## Calculated band gap and maximum zone-centre phonon frequency without LO shift for crystals of three elements

The table lists band gap and maximum zone-centre phonon frequency without LO shift for 8 crystals of three elements. All values were calculated at the PBEsol level with SIESTA 5.4.2.

```
crystal,band gap (eV),"max. phonon at Γ, no LO shift (cm⁻¹)"
ScCdAg2 (Heusler),0.00,220.0
LiBiSe2 (R-3m),0.91,244.7
NaScSn (half-Heusler),0.00,258.6
AlAgTe2 (P-3m1),0.00,276.5
VNiSi (half-Heusler),0.00,348.3
Li2SnF6 (P-31m),4.62,535.9
Sc2InN3 (Immm),1.06,543.5
Zr2Pb3O7 (I4/mmm),2.02,698.0
```

Maximum zone-centre phonon frequency without LO shift is almost equal for Li2SnF6 (535.9 cm⁻¹) and Sc2InN3 (543.5 cm⁻¹), whereas band gap is 4.62 eV and 1.06 eV respectively. The data show a general tendency for band gap to increase as maximum zone-centre phonon frequency without LO shift increases. VNiSi and LiBiSe2 do not follow this tendency. The maximum zone-centre phonon frequency without LO shift of VNiSi is higher (348.3 cm⁻¹ vs. 244.7 cm⁻¹), yet its band gap is smaller than that of LiBiSe2 (0.00 eV vs. 0.91 eV).